## Distance to the site's neighbours, maximum gap near the Fermi level and change in volume per atom in a set of point defects in crystals that contain sulfur

The table lists the distance to the site's neighbours, maximum gap near the Fermi level and change in volume per atom of 12 point defects in crystals that contain sulfur, calculated with rVV10 in the unnamed plane-wave code.

| crystal | crystal structure | defect | mean distance to neighbours (Å) | max. gap near the Fermi level (eV) | change in volume (%) |
|---|---|---|---|---|---|
| GaS | P6_3/mmc | 6.25% Pb | 2.704 | 0.356 | 3.1 |
| SiS2 | CdI2 type | Sn-doped, cell of 72 atoms | 2.891 | 0.837 | 1.7 |
| GeS | Pnma | Se-doped, cell of 32 atoms | 2.611 | 1.312 | 0.9 |
| WS2 | P6_3/mmc | Ge-doped, cell of 24 atoms | 2.775 | 0.730 | 0.8 |
| Bi2S2O | Cmme | As-doped, cell of 30 atoms | 2.926 | 0.428 | 0.8 |
| ZrS3 | P2_1/m | Br-doped, +2% biaxial strain in the (001) plane, cell of 32 atoms | 2.719 | 0.224 | 0.5 |
| PdGeS3 | C2/m | 25% Pt | 2.365 | 0.973 | 0.2 |
| MoS2 | R3m | 3.12% As | 2.572 | 0.759 | 0.0 |
| W2Mo2TeS7 | Cm | P-doped, cell of 24 atoms | 2.452 | 0.572 | -0.2 |
| SnS2 | P6_3mc | 25% Se | 2.594 | 0.625 | -1.6 |
| Mo4Te3Se4S | Pm | As-doped, cell of 24 atoms | 2.574 | 0.400 | -1.9 |
| Sb2S3 | Pnma | V-doped, cell of 40 atoms | 2.497 | 0.309 | -2.4 |

As a tendency, the distance to the site's neighbours increases with the change in volume per atom, so crystals with a larger change in volume per atom mostly show a larger distance to the site's neighbours. Compared with As-doped Mo4Te3Se4S, PdGeS3 with 25% Pt has a larger change in volume per atom (0.2 % against -1.9 %) but a smaller distance to the site's neighbours (2.365 Å against 2.574 Å), which runs against the trend.